### The band gap and ionisation energy of films with (010) faces

The 14 films with (010) faces in the table below are compared by their band gap and ionisation energy, which were computed with VASP 6.6.1 at the PBE+D3(BJ) level. The crystal structures used here had already been relaxed with PBE before these calculations were carried out.

```
crystal           crystal structure                    film  band gap (eV)  ionisation energy (eV)
Ag2S(010)                      Cmcm                  14.8 Å          1.224                   5.451
Ga3Sb2As(010)                  Imm2                  12.9 Å          0.316                   4.551
BiSeI(010)                     Pnma                   8.4 Å          1.921                   5.736
Al4InAs2P3(010)                  Cm                   8.0 Å          1.335                   5.482
Ca4LiGaAs4(010)                  Cm                   4.2 Å          1.043                   4.482
In3AsP2(010)                   Imm2                  19.2 Å          0.572                   5.006
CaF2(010)                      Pnma                   5.5 Å          6.750                   8.524
SiO2(010)                        Cc                  13.2 Å          1.586                   6.538
Zn3TeSeS(010)                    Cm                   4.1 Å          2.532                   5.768
Al2Ga2InAs5(010)                 Cm                   6.2 Å          0.448                   5.155
GaAlN2(010)                      Cm                   7.9 Å          2.071                   5.697
Al2InP3(010)                      –  12 Å, P at the surface          1.125                   5.531
Ge2N2O(010)                  Cmc2_1                   8.8 Å          1.554                   6.579
Ga3SbAs2(010)                  Imm2                  18.8 Å          0.343                   4.560
```

The band gap ranges from 0.316 eV for Ga3Sb2As(010), which has the smallest band gap, up to 6.750 eV for CaF2(010), which has the largest band gap. Crystals with a larger band gap tend to have a higher ionisation energy as well, although this is a general tendency and not a strict rule.

When GaAlN2(010) and Ge2N2O(010) are compared, the tendency is reversed: GaAlN2(010) has the larger band gap, 2.071 eV against 1.554 eV, yet its ionisation energy is lower, 5.697 eV against 6.579 eV. The same kind of deviation also appears for Ca4LiGaAs4(010) and Al2Ga2InAs5(010). Although Ca4LiGaAs4(010) has the larger band gap, with 1.043 eV compared to 0.448 eV for Al2Ga2InAs5(010), its ionisation energy is lower, at 4.482 eV against 5.155 eV. If the table is split into the 6 crystals that contain arsenic and the others, the mean band gap is 0.676 eV for the first group and 2.345 eV for the second.